We calculated the mean nearest-neighbour distance and band gap of 10 crystals of space group F-43m that contain selenium with PBEsol in VASP and give the results in the table. The mean atomic mass is not a calculated result. It follows directly from the formula.

| crystal | mean nearest-neighbour distance (Å) | mean atomic mass (u) | band gap (eV) |
|---|---|---|---|
| CaY4CdSe8 | 2.74 | 81.42 | 1.20 |
| Cd2TeSe | 2.69 | 107.85 | 0.21 |
| Ta4GaTe4Se4 | 2.55 | 124.60 | 0.00 |
| InMo4Se8 | 2.49 | 86.95 | 0.00 |
| GaW4Se8 | 2.45 | 110.53 | 0.00 |
| GaMo4Se8 | 2.44 | 83.48 | 0.00 |
| V4GaSe8 | 2.41 | 69.64 | 0.00 |
| Zn2SeS | 2.36 | 60.45 | 1.47 |
| Zn8SeS6O | 2.23 | 50.65 | 0.57 |
| Be8SeS7 | 2.10 | 23.47 | 2.61 |

The mean nearest-neighbour distance and the mean atomic mass tend to go together. A larger mean nearest-neighbour distance usually comes with a higher mean atomic mass. One case against the tendency: CaY4CdSe8 has a mean nearest-neighbour distance of 2.74 Å and GaW4Se8 one of 2.45 Å, but the mean atomic mass of CaY4CdSe8 (81.42 u) is lower than that of GaW4Se8 (110.53 u). The mean nearest-neighbour distance ranges from 2.10 Å for Be8SeS7 up to 2.74 Å for CaY4CdSe8.